Minimum direct gaps of crystals of space group R3m that contain oxygen

For 10 crystals of space group R3m that contain oxygen we computed the minimum direct gaps with PBEsol in FLEUR, and the results are collected in the table. Before these calculations, the structures had already been relaxed with PBE. The mean atomic mass in the table is not a result of the calculations but follows directly from the formula.

```
crystal   minimum direct gap (eV)  mean atomic mass (u)
Al2O3                       3.896                  20.4
NaNbO3                      3.373                  32.8
MgAlInO4                    2.588                  32.9
MgGa2O4                     2.291                  32.5
K2TaNbO6                    2.213                  44.8
CaBi2O4                     2.095                  74.6
SnPbO3                      1.676                  74.8
CuSbSO                      1.369                  58.3
AlInCdO4                    1.004                  45.5
MgZn4O5                     0.861                  36.6
```

Crystals with a higher mean atomic mass tend to have a smaller minimum direct gap, though this is not a strict rule. The tendency does not hold for CaBi2O4 and MgZn4O5. The mean atomic mass of CaBi2O4 is higher, 74.6 u compared with 36.6 u, but its minimum direct gap, 2.095 eV, is larger than that of MgZn4O5, 0.861 eV. We see the same kind of deviation for SnPbO3 relative to AlInCdO4. Its mean atomic mass is higher (74.8 u, compared with 45.5 u for AlInCdO4), and still its minimum direct gap is larger, at 1.676 eV as opposed to 1.004 eV. Among these crystals, MgZn4O5 has the smallest minimum direct gap, 0.861 eV, while Al2O3 has the largest minimum direct gap, 3.896 eV.